### Density of states near the Fermi level and density in crystals that contain nitrogen, calculated values

The table holds 13 crystals that contain nitrogen. It lists their density of states near the Fermi level and density. VASP was used to compute these with PBE+D3(BJ). Mean atomic mass is taken from the formula. It is not part of the computed results.

```
crystal    structure  DOS within 0.2 eV of the Fermi level (states/eV per atom)  mean atomic mass (u)  density (g/cm³)
CdSe3N          C2/m                                                      0.281                  72.7             5.58
Al2B2SbN3        R3m                                                      0.106                  29.9             4.50
YAgNF           P3m1                                                      0.280                  57.4             5.70
NiBBiN        P4/nmm                                                      0.228                  73.1             9.36
LiVNCl         P-6m2                                                      0.460                  26.8             3.94
AlInSbN          R3m                                                      0.221                  69.4             5.35
HgSiN2         P-6m2                                                      0.453                  64.2             7.30
VWSe2N2       P4/mmm                                                      0.669                  70.1             8.29
Ga2B3AsN4        R3m                                                      0.135                  30.3             5.31
GaInAsN          R3m                                                      0.102                  68.4             5.94
GaB3As2N2         Cm                                                      0.143                  35.0             4.50
MoN          WC type                                                      0.543                  55.0             9.15
WMoBr2N2       P-6m2                                                      0.708                  77.9             8.93
```

The density ranges from 3.94 g/cm³ to 9.36 g/cm³. The low end is LiVNCl. The high end is NiBBiN. The density mostly grows with the mean atomic mass. A few crystals may break this pattern. Compare CdSe3N with MoN. The mean atomic mass is higher for CdSe3N, at 72.7 u against 55.0 u. The density of CdSe3N, 5.58 g/cm³, is nevertheless lower than that of MoN, 9.15 g/cm³. The atoms of CdSe3N are heavier than those of MoN. Yet CdSe3N is the less dense of the two. Its atoms take up more room, with 21.64 Å³ per atom against 9.98 Å³. Density is the mean atomic mass over the volume per atom. So the larger volume explains the result. AlInSbN and VWSe2N2 have nearly the same mean atomic mass, 69.4 u and 70.1 u. Their density differs clearly, 5.35 g/cm³ against 8.29 g/cm³.